# Values of distance to the site's neighbours and change in volume per atom for gallium-doped crystals that contain selenium

For each of 19 gallium-doped crystals that contain selenium, the table gives the distance to the site's neighbours and change in volume per atom as calculated with PBE in VASP 6.6.1.

```
crystal      crystal structure                                                               defect  mean distance to neighbours (Å)  change in volume (%)
Sn2SeS3                   Ima2                                           Ga-doped, cell of 24 atoms                           2.5668                -2.813
Cd3Te2Se                  C222                                           Ga-doped, cell of 24 atoms                           2.8169                -0.271
Zn6SeS5                   P3m1                                           Ga-doped, cell of 36 atoms                           2.5006                 1.273
Mg3PbTe2Se2                R3m                                           Ga-doped, cell of 32 atoms                           2.9088                 0.134
ZnCdSeS                   P3m1                                           Ga-doped, cell of 32 atoms                           2.4616                -0.350
ZnHgSe2                    R3m                                           Ga-doped, cell of 28 atoms                           2.4840                -1.174
Zn5SeS4                    I-4                                           Ga-doped, cell of 30 atoms                           2.5024                 1.609
Cd3Se2S                  P-3m1                                           Ga-doped, cell of 24 atoms                           2.7617                -1.006
Sn4SeS7                    R3m                                           Ga-doped, cell of 24 atoms                           2.5077                -2.160
CdHgTeSe                   R3m                                           Ga-doped, cell of 28 atoms                           2.6323                -0.282
Zn2HgSeS2                 P3m1                                           Ga-doped, cell of 36 atoms                           2.4746                -0.537
Mg3Te2Se                P6_3mc                                           Ga-doped, cell of 36 atoms                           2.7704                 0.311
CdPb2SeS2                 P3m1                                           Ga-doped, cell of 24 atoms                           2.8087                -0.661
ZnCd2SeS2                 P3m1                                           Ga-doped, cell of 24 atoms                           2.5432                 1.671
HgCdSe2                  P-4m2  Ga-doped, +0.5% biaxial strain in the (001) plane, cell of 32 atoms                           2.5104                -0.584
Ge2SnTeSe2                P3m1                                           Ga-doped, cell of 24 atoms                           2.8100                -2.105
SnPb3Se4                  R-3m                                           Ga-doped, cell of 32 atoms                           3.0369                -1.681
TiGeSn2Se8                 P-4                                           Ga-doped, cell of 24 atoms                           2.4466                -3.621
MgZnSe2                   R-3m                                           Ga-doped, cell of 28 atoms                           2.7087                 0.682
```

No crystal in the table exceeds Ga-doped ZnCd2SeS2 in change in volume per atom (1.671 %), and none falls below Ga-doped TiGeSn2Se8 (-3.621 %). No clear relation between change in volume per atom and distance to the site's neighbours appears in this table. For the 5 members that contain tin, the mean change in volume per atom is -2.476 %. For all other members it is 0.058 %.